**Minimum direct gap and ionisation energy of films that contain sulfur**

The table gives calculated values of the minimum direct gap and ionisation energy for 19 films that contain sulfur. The calculations were done in VASP 6.6.1 with HSE06. A separate method, PBE, was used to relax the crystal structures before these calculations were made.

| crystal | crystal structure | film | minimum direct gap (eV) | ionisation energy (eV) |
|---|---|---|---|---|
| BeS(110) | zinc blende | 15.5 Å | 4.343 | 7.136 |
| ZnS(11-20) | R3m | 7.7 Å | 3.764 | 6.907 |
| Zn2SeS(11-20) | R3m | 4.0 Å | 3.671 | 6.658 |
| Ba2ScTaS6(11-20) | R-3 | 7.1 Å | 2.370 | 6.527 |
| Cd2SeS(11-20) | R3m | 4.3 Å | 2.918 | 6.467 |
| CdHgS2(11-20) | R3m | 6.3 Å | 2.167 | 6.349 |
| CdZnS2(10-10) | P6_3mc | 10.4 Å | 2.212 | 6.257 |
| CdHgSeS(11-20) | R3m | 8.6 Å | 1.823 | 6.229 |
| Zn3TeSeS(11-20) | P3m1 | 8.2 Å | 2.733 | 6.105 |
| Li2S(110) | antifluorite | 4.0 Å | 4.395 | 5.948 |
| ScCuS2(11-20) | P3m1 | 7.5 Å | 2.556 | 5.769 |
| Mg5Te2S3(100) | I-4m2 | 6.4 Å | 2.746 | 5.739 |
| Al4TeC2S(11-20) | – | 7 Å, S at the surface | 1.840 | 5.602 |
| PbS(10-10) | P6_3mc | 7.1 Å | 1.487 | 5.405 |
| In2CS(11-20) | R3m | 7.7 Å | 1.258 | 5.301 |
| CuSbS2(100) | Pnma | 9.2 Å | 1.048 | 5.205 |
| Ge5Te4S(010) | Cm | 8.3 Å | 1.356 | 5.145 |
| SnPbTeS(11-20) | R3m | 8.8 Å | 1.596 | 4.896 |
| SnPbSeS(11-20) | R3m | 6.4 Å | 1.247 | 4.647 |

Of the crystals in the table, BeS(110) has the highest ionisation energy, at 7.136 eV, and SnPbSeS(11-20) has the lowest ionisation energy, at 4.647 eV. On the whole, the ionisation energy tends to be higher where the minimum direct gap is larger. Li2S(110) and Ba2ScTaS6(11-20) go against this tendency. Li2S(110) has the larger minimum direct gap of the two (4.395 eV against 2.370 eV), but its ionisation energy (5.948 eV) is lower than that of Ba2ScTaS6(11-20) (6.527 eV). The mean ionisation energy is 4.983 eV for the 3 crystals that contain lead and 6.084 eV for the others.